### Table: mean nearest-neighbour distance and longitudinal speed of sound for crystals of two elements

Below are 9 crystals of two elements with their mean nearest-neighbour distance and longitudinal speed of sound. The values were calculated with PBEsol, using Quantum ESPRESSO 7.5.

```
crystal             mean nearest-neighbour distance (Å)  longitudinal speed of sound (km/s)
MgH2 (Pnma)                                       1.990                                7.76
NaP3 (R-3m)                                       2.236                                3.13
Na3As (P6_3/mmc)                                  2.940                                4.18
SiSn2 (I4_1/amd)                                  2.771                                4.22
ZrV2 (cubic Laves)                                2.713                                5.02
V3Co (Pm-3n)                                      2.361                                7.34
Ni3Pb (Cu3Au type)                                2.648                                4.71
LiI (wurtzite)                                    2.742                                2.52
TiB2 (P6/mmm)                                     1.949                               11.68
```

In most cases, the crystal with the higher longitudinal speed of sound has the smaller mean nearest-neighbour distance. Not every pair follows the tendency. ZrV2 has a higher longitudinal speed of sound than NaP3 (5.02 km/s against 3.13 km/s), yet its mean nearest-neighbour distance of 2.713 Å is larger than the 2.236 Å of NaP3. Of the crystals in the table, Na3As has the largest mean nearest-neighbour distance, 2.940 Å, and TiB2 the smallest mean nearest-neighbour distance, 1.949 Å.